### Computed elastic constant C12, Debye temperature, elastic constant C33 and formation energy of crystals of three elements

For 14 crystals of three elements, the elastic constant C12, Debye temperature, elastic constant C33 and formation energy were computed at the SevenNet-l3i5 level with SevenNet 0.13.0. The values are given in the table.

| crystal | structure | C12 (GPa) | elastic Debye temperature (K) | C33 (GPa) | formation energy (eV/atom) |
|---|---|---|---|---|---|
| HfNbN2 | P-6m2 | 168.8 | 510 | 446 | -1.4463 |
| Ta2AlRu3 | P4/mmm | 228.2 | 214 | 383 | -0.5477 |
| FeCoNi2 | R-3m | 50.3 | 475 | 368 | 0.0456 |
| FeNiPt | P3m1 | 168.5 | 294 | 358 | 0.1404 |
| TiMoC | P3m1 | 108.4 | 499 | 352 | -0.5279 |
| InIrO4 | I4_1md | 53.6 | 370 | 349 | -0.9833 |
| Al2CoIr | P4/mmm | 162.3 | 417 | 317 | -0.8174 |
| ScAlO3 | R3c | 164.0 | 756 | 255 | -3.2310 |
| MgRuN2 | R3m | 153.7 | 306 | 173 | -0.1342 |
| Sc4S3O3 | R32 | 104.5 | 440 | 134 | -2.5226 |
| B4SbAs5 | R3m | 61.6 | 300 | 130 | 0.0513 |
| SrCd2F6 | P-3m1 | 65.9 | 305 | 122 | -2.8055 |
| InBSb2 | R3m | 23.6 | 177 | 100 | 0.4206 |
| GeSnPb2 | P3m1 | 34.4 | 90 | 73 | 0.1624 |

The formation energy ranged from -3.2310 eV/atom for ScAlO3 to 0.4206 eV/atom for InBSb2. In general, a higher formation energy went together with a lower Debye temperature, although not in every case. The tendency did not hold for TiMoC compared with SrCd2F6: with a higher formation energy (-0.5279 eV/atom against -2.8055 eV/atom), TiMoC had a higher Debye temperature, 499 K against 305 K. For the 3 crystals that contain oxygen, the mean formation energy came to -2.2456 eV/atom. For the remaining crystals it came to -0.4962 eV/atom.